**Calculated lattice parameter a, minimum optical phonon frequency and maximum zone-centre phonon frequency without LO shift of crystals of the CdI2 type that contain selenium**

For each of 6 crystals of the CdI2 type that contain selenium, the workflow calculated the lattice parameter a, minimum optical phonon frequency and maximum zone-centre phonon frequency without LO shift with optB88-vdW, using CP2K 2026.2. The results are collected in the following table.

| crystal | a (Å) | min. optical phonon at Γ (cm⁻¹) | max. phonon at Γ, no LO shift (cm⁻¹) |
|---|---|---|---|
| SiSe2 | 3.541 | 125.2 | 450 |
| TiSe2 | 3.563 | 120.3 | 282 |
| GeSe2 | 3.688 | 104.9 | 257 |
| TaSe2 | 3.521 | 143.3 | 257 |
| SnSe2 | 3.937 | 117.3 | 226 |
| PtSe2 | 3.795 | 161.6 | 216 |

Comparing the columns shows that a smaller lattice parameter a mostly accompanies a higher maximum zone-centre phonon frequency without LO shift, even if the pattern has exceptions. Not every pair fits the tendency. The maximum zone-centre phonon frequency without LO shift of TiSe2 (282 cm⁻¹) is higher than that of TaSe2 (257 cm⁻¹), but the lattice parameter a of TiSe2, 3.563 Å, is larger than the 3.521 Å found for TaSe2. With one element stepping down its group through SiSe2 3.541 Å, GeSe2 3.688 Å, SnSe2 3.937 Å, the lattice parameter a rises from each member to the next.